Crystals of three elements: band gaps

For 11 crystals of three elements, the band gaps were calculated with LDA in GPAW 26.7.0. The results are listed in the table below. All calculations used structures previously relaxed with PBE+D3(BJ). The mean atomic mass is not a calculated result. It follows directly from the chemical formula.

```
crystal   structure  mean atomic mass (u)  band gap (eV)
TaBiBr8        P2/m                   103           0.53
ZnHg2S3          C2                    94           1.21
LiH2N          Fddd                     6           3.33
TiPS3           R-3                    35           0.00
Al2TeSe         R3m                    65           0.77
GaSbBr        P-3m1                    90           0.00
CdSn3O4        Amm2                    67           0.00
Mo4SeS7        P3m1                    57           0.54
Bi8TeSe5       P2/m                   157           0.00
Hf3Se2S4       P3m1                    91           0.33
MoSnS4       P2_1/m                    57           0.00
```

Here the band gap and the mean atomic mass do not vary together in any recognizable way.